Below are band gaps of 6 crystals of space group R3m that contain oxygen. They come from WC calculations run in Quantum ESPRESSO 7.5. Structure relaxation was done separately, with r2SCAN. The mean atomic mass is not a result of the calculations. It follows from the formula.

| crystal | mean atomic mass (u) | band gap (eV) |
|---|---|---|
| NaCNO | 16 | 4.526 |
| SrZrO2 | 53 | 0.306 |
| ZrHfPb2O6 | 78 | 2.969 |
| RbBrO3 | 43 | 3.951 |
| KNO3 | 20 | 3.047 |
| RbClO3 | 34 | 5.194 |

The band gap ranges from 0.306 eV for SrZrO2 to 5.194 eV for RbClO3. As a tendency, a higher mean atomic mass goes with a smaller band gap. The tendency does not hold for ZrHfPb2O6 and SrZrO2. ZrHfPb2O6 has a higher mean atomic mass (78 u vs. 53 u). Its band gap is nonetheless larger (2.969 eV vs. 0.306 eV).